# The density of states near the Fermi level and Fermi velocity of crystals that contain carbon from calculation

The following table gives 7 crystals that contain carbon together with their density of states near the Fermi level and Fermi velocity, as obtained from LDA (VWN) calculations run in FLEUR MaX-R8.1. The structures themselves come from an earlier relaxation with PBE, not from the method used for the properties. Unlike the other columns, the mean atomic mass needs no calculation of this kind, since it is fixed by the formula.

| crystal | structure | DOS within 0.2 eV of the Fermi level (states/eV per atom) | mean Fermi velocity (×10⁵ m/s) | mean atomic mass (u) |
|---|---|---|---|---|
| ZrTaSiC | R3m | 0.646 | 4.02 | 78.07 |
| TiTaC2 | P4/mmm | 0.304 | 6.64 | 63.21 |
| NbMoCN | R3m | 0.395 | 5.20 | 53.72 |
| NbCrSiC | P4/mmm | 0.666 | 3.19 | 46.25 |
| NbSiC2 | P3m1 | 0.598 | 3.00 | 36.25 |
| NbSiC2 | R3m | 0.472 | 3.34 | 36.25 |
| TiVC2 | R-3m | 0.422 | 4.03 | 30.71 |

At one end of the range is NbCrSiC, whose density of states near the Fermi level is highest in the table at 0.666 states/eV per atom, and at the other end is TiTaC2, whose density of states near the Fermi level is lowest, at 0.304 states/eV per atom. The Fermi velocity runs against the density of states near the Fermi level here. In most pairs of crystals, the one with the higher density of states near the Fermi level has the lower Fermi velocity.

One exception is worth pointing out: ZrTaSiC has a higher density of states near the Fermi level than NbSiC2 (P3m1) (0.646 states/eV per atom against 0.598 states/eV per atom), but its Fermi velocity is higher, 4.02 ×10⁵ m/s compared with 3.00 ×10⁵ m/s. If we separate out the 4 crystals that contain silicon, their density of states near the Fermi level averages 0.596 states/eV per atom, against 0.374 states/eV per atom for the others.